### Overview of the mean nearest-neighbour distance, c-axis Drude plasma energy and basal-plane product of resistivity and mean free path of crystals of space group R-3m

For 6 crystals of space group R-3m, I calculated the mean nearest-neighbour distance, c-axis Drude plasma energy and basal-plane product of resistivity and mean free path with PBEsol as implemented in SIESTA 5.4.2. The results are collected in the following table.

\begin{tabular}{lrrr}
\hline
crystal & mean nearest-neighbour distance (Å) & c-axis Drude plasma energy (eV) & basal-plane product of resistivity and mean free path (×10⁻¹⁶ Ω m²) \\
\hline
NiRu & 2.516 & 6.755 & 4.504 \\
CuPt & 2.634 & 4.958 & 6.503 \\
Li & 3.030 & 6.718 & 9.543 \\
Ti2N & 2.063 & 4.783 & 10.016 \\
Ca2N & 2.402 & 0.976 & 21.638 \\
Sb & 2.949 & 1.758 & 76.679 \\
\hline
\end{tabular}

Crystals with a higher c-axis Drude plasma energy tend to have a smaller basal-plane product of resistivity and mean free path, although the trend is not without exceptions. For Li and CuPt, the trend is reversed: Li has the higher c-axis Drude plasma energy of the two (6.718 eV and 4.958 eV), but the basal-plane product of resistivity and mean free path of Li (9.543 ×10⁻¹⁶ Ω m²) is larger than that of CuPt (6.503 ×10⁻¹⁶ Ω m²). In this set, the c-axis Drude plasma energy is highest for NiRu and lowest for Ca2N.